A table of Fermi velocity and maximum atomic spin moment for crystals of the Cu3Au type

The values in the table below are the Fermi velocity and maximum atomic spin moment of 8 crystals of the Cu3Au type, calculated with WC using SIESTA.

| crystal | mean Fermi velocity (×10⁵ m/s) | max. spin moment of an atom (μB) |
|---|---|---|
| TiCo3 | 2.4 | 0.39 |
| Ni3Au | 2.2 | 0.53 |
| Mn3Ge | 1.9 | 1.76 |
| GaFe3 | 2.8 | 2.40 |
| Fe3Au | 3.4 | 2.67 |
| MnZn3 | 5.1 | 2.80 |
| FeNi3 | 3.4 | 2.92 |
| FePt3 | 3.3 | 3.32 |

The Fermi velocity follows the maximum atomic spin moment fairly well, in the sense that crystals whose maximum atomic spin moment is larger mostly have a higher Fermi velocity too. Not every pair fits, though. Mn3Ge has a maximum atomic spin moment of 1.76 μB and TiCo3 one of 0.39 μB, so Mn3Ge is the one with the larger maximum atomic spin moment, and still its Fermi velocity of 1.9 ×10⁵ m/s is lower than the 2.4 ×10⁵ m/s of TiCo3.